### Volume per atom and formation energy results for crystals of space group P2/m that contain phosphorus

This record gives calculated volume per atom and formation energy for 9 crystals of space group P2/m that contain phosphorus. The calculations were run in Quantum ESPRESSO 7.5 with PBEsol.

```
crystal,volume per atom (Å³),formation energy (eV/atom)
Nb6P5C,15.1,-0.70
TaNb7P8,15.9,-0.68
Mo2AsPO,16.9,-0.54
AlSbP2F2,18.7,-1.03
GaAlP2,20.6,-0.28
AlSbP2Cl2,21.9,-0.33
NaLaCd4P4,22.3,-0.49
AlSbP2Br2,23.3,-0.23
AlSbP2I2,26.0,-0.09
```

The upper end of the volume per atom range was 26.0 Å³, for AlSbP2I2. The lower end was 15.1 Å³, for Nb6P5C. As a rule, where the volume per atom was larger, the formation energy was higher too. The trend did not hold for AlSbP2F2 compared with TaNb7P8. Although AlSbP2F2 had the larger volume per atom (18.7 Å³ versus 15.9 Å³), its formation energy (−1.03 eV/atom) was lower than that of TaNb7P8 (−0.68 eV/atom). A mean volume per atom of 22.1 Å³ was found for the 5 crystals that contain aluminium, compared with 17.6 Å³ for the remainder. Down the series AlSbP2F2 18.7 Å³, AlSbP2Cl2 21.9 Å³, AlSbP2Br2 23.3 Å³, AlSbP2I2 26.0 Å³, only one element changed, and the volume per atom went up with each step.